The following table holds calculated Poisson's ratio, bulk modulus, volume per atom and longitudinal speed of sound for 14 crystals that contain nitrogen. We run all calculations with PBEsol in Quantum ESPRESSO.

```
crystal,structure,Poisson's ratio,bulk modulus (GPa),volume per atom (Å³),longitudinal speed of sound (km/s)
Sr2CaSbN,P4/mmm,0.18,54,25.45,4.95
Al2GaP2N,I-4m2,0.27,109,16.30,7.43
ScAlIn2N4,Pm,0.33,151,13.77,6.51
Hf2NbC2N,I4mm,0.22,285,11.55,6.85
YSc2AlN4,Cm,0.23,184,11.40,8.52
TaNbN2,Imm2,0.20,349,10.64,7.69
ZrHfTi2N4,P4mm,0.24,274,10.58,7.80
Sc2GaN3,P-3m1,0.27,217,10.56,8.41
TiTa2CN2,P-6m2,0.25,312,10.51,6.85
NbN,rock salt,0.32,336,10.49,7.83
Al2InN3,P-3m1,0.22,229,9.70,8.50
RuMoN2,P-3m1,0.35,365,9.65,7.40
Al2GaN3,I4/mmm,0.19,254,8.67,9.91
B6PN5,R3,0.14,316,6.80,14.52
```

Sr2CaSbN shows the largest volume per atom in the table, at 25.45 Å³, while B6PN5 has the smallest, at 6.80 Å³. Crystals with a larger volume per atom mostly have a lower longitudinal speed of sound. The tendency does not hold for YSc2AlN4 and RuMoN2. With 11.40 Å³ against 9.65 Å³, YSc2AlN4 has the larger volume per atom, yet its longitudinal speed of sound (8.52 km/s) is higher than that of RuMoN2 (7.40 km/s).